Table of density of states near the Fermi level, lattice parameter b and lattice parameter a for crystals of space group Pm that contain carbon

Calculations with rev-vdW-DF2 in CP2K 2026.2 gave the density of states near the Fermi level, lattice parameter b and lattice parameter a of 6 crystals of space group Pm that contain carbon. These values are collected in the table. Mean atomic mass depends only on the formula. It is not a result of the calculations.

| crystal | DOS within 0.2 eV of the Fermi level (states/eV per atom) | mean atomic mass (u) | b (Å) | a (Å) |
|---|---|---|---|---|
| Si3Sn4C | 0.297 | 71.39 | 3.222 | 6.72 |
| Si3Ge2SnC2 | 0.267 | 46.53 | 3.161 | 4.99 |
| TaSi3C4 | 0.249 | 39.16 | 2.813 | 6.47 |
| Si5C3 | 0.126 | 22.06 | 3.196 | 5.75 |
| Si3Ge4C | 0.136 | 48.35 | 3.769 | 6.57 |
| Si2GeC | 0.164 | 35.20 | 3.623 | 5.90 |

The lattice parameter a ranges from 4.99 Å for Si3Ge2SnC2 to 6.72 Å for Si3Sn4C. The lattice parameter a tends to follow the mean atomic mass. It is mostly larger where the mean atomic mass is higher. Check Si3Ge2SnC2 and Si2GeC for yourself. Si3Ge2SnC2 has the higher mean atomic mass (46.53 u, against 35.20 u for Si2GeC), yet its lattice parameter a (4.99 Å) is smaller than that of Si2GeC (5.90 Å).